A comparison of minimum direct gap, mean nearest-neighbour distance and ionisation energy for sheets that contain gallium

In the following table I have gathered the minimum direct gap, mean nearest-neighbour distance and ionisation energy of 6 sheets that contain gallium, which were obtained from PBEsol calculations carried out in Quantum ESPRESSO.

| crystal | minimum direct gap (eV) | mean nearest-neighbour distance (Å) | ionisation energy (eV) |
|---|---|---|---|
| GaN | 2.6 | 1.8383 | 5.39 |
| GaIn2S3 | 2.1 | 2.4223 | 6.24 |
| GaIn2Se3 | 1.8 | 2.5493 | 5.92 |
| GaIn2Te3 | 1.6 | 2.6907 | 5.39 |
| GaSBr | 1.5 | 2.4429 | 6.29 |
| NaGaI4 | 1.1 | 2.8234 | 5.99 |

The minimum direct gap ranges from 1.1 eV for NaGaI4, which has the smallest minimum direct gap, up to 2.6 eV for GaN, which has the largest minimum direct gap. In most cases, the crystals with a larger minimum direct gap are the ones whose mean nearest-neighbour distance is smaller, so the two properties tend to change in opposite directions. Not all crystals fit this pattern, as the case of GaIn2Se3 and GaSBr shows: the minimum direct gap of GaIn2Se3 is larger (1.8 eV against 1.5 eV), while its mean nearest-neighbour distance is larger (2.5493 Å against 2.4429 Å).